The table covers 18 crystals of space group P4/nmm that contain germanium. Each row gives volume per atom, formation energy and density as calculated with PBEsol, using GPAW.

| crystal | volume per atom (Å³) | formation energy (eV/atom) | density (g/cm³) |
|---|---|---|---|
| CaCd3Ge | 23.1 | −0.2050 | 6.5 |
| NaAlGe | 21.2 | −0.1903 | 3.2 |
| LuTiGe | 19.3 | −0.7322 | 8.5 |
| CaZn2Ge2 | 18.8 | −0.3591 | 5.6 |
| Mg4SiGe | 21.3 | −0.2167 | 2.6 |
| NiPd2RuGe2 | 14.2 | −0.3035 | 10.1 |
| PdSiGe | 16.1 | −0.0070 | 7.1 |
| NbPdGe | 16.3 | −0.3206 | 9.2 |
| PdRuGe | 15.0 | −0.1217 | 10.3 |
| TiPdGe | 15.5 | −0.4818 | 8.1 |
| NiPdGe | 13.3 | −0.5058 | 9.9 |
| NaMgGe | 23.3 | −0.1169 | 2.8 |
| BaMgGe | 27.9 | −0.5647 | 4.6 |
| YTiGe | 20.3 | −0.7602 | 5.7 |
| ZrGeSb | 20.5 | −0.6924 | 7.7 |
| CaBe2Ge2 | 15.7 | −0.3109 | 4.3 |
| NaZnGe | 19.9 | −0.0917 | 4.5 |
| TiGe | 15.9 | −0.4966 | 6.3 |

The formation energy ranges from −0.7602 eV/atom for YTiGe up to −0.0070 eV/atom for PdSiGe. Between the formation energy and the density, this table shows no clear relation. NiPdGe has a density of 9.9 g/cm³ and TiGe one of 6.3 g/cm³, although their formation energy is almost the same (−0.5058 eV/atom and −0.4966 eV/atom).